**Heat capacity at 300 K, mean nearest-neighbour distance and minimum direct gap of crystals that contain phosphorus**

Here are the heat capacity at 300 K, mean nearest-neighbour distance and minimum direct gap of 17 crystals that contain phosphorus, as obtained from PBEsol calculations with VASP 6.6.1. The calculations do not settle whether each of these crystals can be made. Some are paper structures only.

| crystal | structure | isobaric heat capacity at 300 K (J/(K·mol of atoms)) | mean nearest-neighbour distance (Å) | minimum direct gap (eV) |
|---|---|---|---|---|
| YPO4 | I4_1/amd | 16.77 | 1.67 | 6.044 |
| BiPO4 | I4_1/a | 17.69 | 1.70 | 3.696 |
| Al6P5N | P31m | 20.01 | 2.17 | 1.560 |
| AlGa2InP4 | P-42m | 21.81 | 2.39 | 1.370 |
| ZnGeP2 | I-42d | 21.97 | 2.34 | 1.253 |
| Ga2InP3 | Imm2 | 22.18 | 2.38 | 1.216 |
| ScGaAsP | R3m | 22.84 | 2.44 | 1.177 |
| AlBSbP | P3m1 | 19.79 | 2.15 | 1.115 |
| RuP2 | Pnnm | 20.71 | 2.27 | 0.971 |
| AlB3P4 | P-43m | 17.09 | 2.05 | 0.833 |
| Al2GaSb2P | Cm | 22.56 | 2.47 | 0.827 |
| SrCd2P2 | P-3m1 | 23.92 | 2.71 | 0.779 |
| RuP4 | P2_1/c | 20.27 | 2.21 | 0.774 |
| AlB2AsP2 | I-4m2 | 18.14 | 2.08 | 0.554 |
| Al2InSbP2 | P3m1 | 22.40 | 2.43 | 0.476 |
| GaIn2AsP2 | I-4m2 | 22.91 | 2.48 | 0.381 |
| AlGaSbP | P3m1 | 22.55 | 2.44 | 0.224 |

Of all entries, SrCd2P2 has the highest heat capacity at 300 K (23.92 J/(K·mol of atoms)), while the heat capacity at 300 K of YPO4 is lowest (16.77 J/(K·mol of atoms)). There is a tendency for the mean nearest-neighbour distance to be larger where the heat capacity at 300 K is higher. BiPO4 and AlB3P4 go against this: the heat capacity at 300 K of BiPO4 is higher (17.69 J/(K·mol of atoms) against 17.09 J/(K·mol of atoms)), yet its mean nearest-neighbour distance is smaller (1.70 Å against 2.05 Å). Averaged over the 3 entries that contain boron, the heat capacity at 300 K is 18.34 J/(K·mol of atoms). The remaining crystals average 21.33 J/(K·mol of atoms).